Crystals that contain thallium compared by mean nearest-neighbour distance and minimum optical phonon frequency

The following table brings together 7 crystals that contain thallium, with mean nearest-neighbour distance and minimum optical phonon frequency for each, as calculated with SevenNet-0+D3(BJ) in the program SevenNet.

| crystal | structure | mean nearest-neighbour distance (Å) | min. optical phonon at Γ (cm⁻¹) |
|---|---|---|---|
| Ga2Tl2TeSe3 | P3m1 | 2.628 | 12 |
| GaTlSeS | P3m1 | 2.529 | 16 |
| GaTlBi2O6 | P-6m2 | 2.135 | 25 |
| LuTlAsCl | R3m | 2.833 | 46 |
| NaTlF2 | R-3m | 2.466 | 60 |
| ZnGaTlO4 | R3m | 2.022 | 70 |
| NbTlO4 | P2/c | 1.976 | 75 |

- There is a general trend linking the two properties. Crystals whose minimum optical phonon frequency is higher mostly have a mean nearest-neighbour distance that is smaller.
- LuTlAsCl and GaTlSeS go against the tendency: LuTlAsCl has the higher minimum optical phonon frequency of the two (46 cm⁻¹ against 16 cm⁻¹), while its mean nearest-neighbour distance is larger (2.833 Å against 2.529 Å).
- Of all the crystals listed, NbTlO4 has the highest minimum optical phonon frequency, namely 75 cm⁻¹, and Ga2Tl2TeSe3 the lowest, namely 12 cm⁻¹.